Listed below are the volume per atom, Fermi velocity and formation energy of 12 crystals of space group P-6m2. The numbers come from calculations with PBE as the method and SIESTA 5.4.2 as the code. With PBE, the volumes usually come out a little too large. The densities are correspondingly a little too low.

```
crystal  volume per atom (Å³)  mean Fermi velocity (×10⁵ m/s)  formation energy (eV/atom)
AgAu2Sn                 22.39                           8.164                        0.08
Ag2BiSb                 25.39                           7.933                        0.13
AlWC2                   11.79                           7.690                        0.16
AlMoC2                  11.73                           7.406                        0.16
Hg2AsF                  24.23                           6.394                       -0.64
IrRu3                   13.96                           5.861                       -0.03
BaPtPb                  31.25                           5.366                       -0.60
TiAlW                   16.02                           4.909                       -0.06
ZrWC2                   11.54                           4.842                       -0.46
TaVC2                   10.17                           4.490                       -0.42
VWN2                     9.59                           4.282                       -0.94
VRuN2                    9.40                           3.088                       -0.37
```

If only the 3 crystals that contain aluminium are taken, the mean formation energy is 0.09 eV/atom. For the crystals that remain it is -0.36 eV/atom. As a rule, where the Fermi velocity is higher, the formation energy is higher too. Compare Hg2AsF with VRuN2: although Hg2AsF has the higher Fermi velocity, 6.394 ×10⁵ m/s as opposed to 3.088 ×10⁵ m/s, its formation energy (-0.64 eV/atom) is lower than that of VRuN2 (-0.37 eV/atom).